Below are 7 point defects in crystals that contain carbon. For each, change in volume per atom and distance to the site's neighbours were calculated with PBEsol, using VASP 6.6.1.

| crystal | crystal structure | defect | change in volume (%) | mean distance to neighbours (Å) |
|---|---|---|---|---|
| SiC | Imm2 | 25% N, −3% biaxial strain in the (110) plane | −0.69 | 1.87 |
| Ta3AlC2 | P6_3/mmc | W-doped, cell of 48 atoms | −0.23 | 2.19 |
| Hf2MoC3 | P6_3mc | 5.56% N | −0.08 | 2.08 |
| Nb3CN2 | I4/mmm | 16.7% Ta | 0.12 | 2.19 |
| Ta2W4CN5 | Cm | 10% O | 0.74 | 2.27 |
| Nb2CN | Imm2 | 25% B | 1.36 | 2.26 |
| Hf5Nb3C8 | P4/mmm | 6.25% P | 2.79 | 2.36 |

The distance to the site's neighbours is largest for Hf5Nb3C8 with 6.25% P (2.36 Å) and smallest for SiC with 25% N (1.87 Å). Sorted by change in volume per atom, the crystals show a mostly rising distance to the site's neighbours. A crystal with a larger change in volume per atom usually has a larger distance to the site's neighbours. Hf2MoC3 with 5.56% N does not follow this. Its change in volume per atom is larger than that of W-doped Ta3AlC2, −0.08 % against −0.23 %. Yet its distance to the site's neighbours is smaller: 2.08 Å against 2.19 Å. Of the crystals in the table, 3 contain niobium. Mean distance to the site's neighbours of this group: 2.27 Å. Mean distance to the site's neighbours of the others: 2.10 Å.